Calculated density and volume per atom for crystals that contain phosphorus

What you see in the table are the density and volume per atom of 20 crystals that contain phosphorus, calculated with LDA using CP2K 2026.2. We didn't compute the mean atomic mass. It is set by the formula of each crystal.

| crystal | structure | density (g/cm³) | mean atomic mass (u) | volume per atom (Å³) |
|---|---|---|---|---|
| Mn2AsP | P-6m2 | 6.719 | 53.94 | 13.33 |
| Cd6As3P | R-3m | 6.323 | 93.02 | 24.43 |
| Ga3BiSbP | P3m1 | 6.107 | 95.15 | 25.87 |
| Ga2PN | P-3m1 | 6.018 | 46.11 | 12.72 |
| Sb2AsPF | C2/m | 5.772 | 73.68 | 21.20 |
| Ga4PN3 | P-43m | 5.561 | 43.99 | 13.13 |
| AlGaIn2As3P | Cm | 5.007 | 72.76 | 24.13 |
| SiPbP2 | R3m | 4.930 | 74.31 | 25.03 |
| Ga3SbP2 | P3m1 | 4.881 | 65.48 | 22.28 |
| InP2N3 | P6/mmm | 4.789 | 36.46 | 12.64 |
| Ga3Sb2P5 | R3m | 4.782 | 60.76 | 21.10 |
| GaIn4BP6 | Cm | 4.691 | 60.47 | 21.41 |
| ScIn2SbP2 | P-6m2 | 4.557 | 76.38 | 27.84 |
| Y2VPO8 | I-4m2 | 4.416 | 32.31 | 12.15 |
| CdSiP2 | I-42d | 4.096 | 50.61 | 20.52 |
| AlGa5P6 | P31m | 3.932 | 46.79 | 19.76 |
| Al2GaAs2P | I-4m2 | 3.923 | 50.75 | 21.48 |
| Al2GaIn2P5 | Cm | 3.882 | 50.82 | 21.74 |
| Al4As3P | Pc | 3.476 | 45.46 | 21.71 |
| Al4AsP3 | P-43m | 2.785 | 34.47 | 20.56 |

The volume per atom spans from 12.15 Å³ for Y2VPO8 up to 27.84 Å³ for ScIn2SbP2. The volume per atom and the mean atomic mass mostly go up together here. Where the volume per atom is larger, the mean atomic mass is usually higher too. Al4As3P and Mn2AsP go against the trend. Al4As3P has the larger volume per atom of the two (21.71 Å³ versus 13.33 Å³), but its mean atomic mass of 45.46 u is lower than the 53.94 u we get for Mn2AsP. A quick split helps here: the 3 crystals that contain nitrogen come to 12.83 Å³ in mean volume per atom, the others to 21.44 Å³.